For 13 point defects in crystals that contain oxygen, the distance to the site's neighbours and change in volume per atom were computed with PET-OMAD-S in UPET. The table shows them.

\begin{tabular}{lrrrr}
\hline
crystal & crystal structure & defect & mean distance to neighbours (Å) & change in volume (\%) \\
\hline
Sr3Ti2NbO9 & P4/mmm & La-doped, cell of 30 atoms & 2.78 & 0.5 \\
ZnO & zinc blende & 25\% Cl & 2.46 & 18.8 \\
RuBiO3 & R3c & Cd-doped, cell of 30 atoms & 2.46 & -0.7 \\
KLaO2 & R-3m & Y-doped, cell of 28 atoms & 2.30 & -1.3 \\
HfO2 & P4\_2/nmc & 25\% F, +0.5\% biaxial strain in the (001) plane & 2.26 & -0.9 \\
SiGe3O8 & P2/m & 12.5\% F & 2.22 & 8.0 \\
ZnGeO3 & R3c & Cd-doped, cell of 40 atoms & 2.11 & 1.3 \\
ScTaO4 & Pnc2 & Zr-doped, cell of 24 atoms & 2.10 & 0.8 \\
BaLaCuBO5 & P4bm & In-doped, cell of 36 atoms & 2.09 & 2.7 \\
Zr3O & P6\_322 & V-doped, cell of 24 atoms & 2.08 & -2.0 \\
RuO2 & P4\_2/mnm & Zr-doped, cell of 24 atoms & 2.06 & 3.2 \\
ReO3 & ReO3 type & 25\% Ta & 1.95 & 3.1 \\
Ag2CO3 & P2\_1/m & Ge-doped, cell of 36 atoms & 1.73 & 2.6 \\
\hline
\end{tabular}

The change in volume per atom ranges from −2.0 % for V-doped Zr3O to 18.8 % for ZnO with 25% Cl. For this set, the change in volume per atom and the distance to the site's neighbours appear unrelated.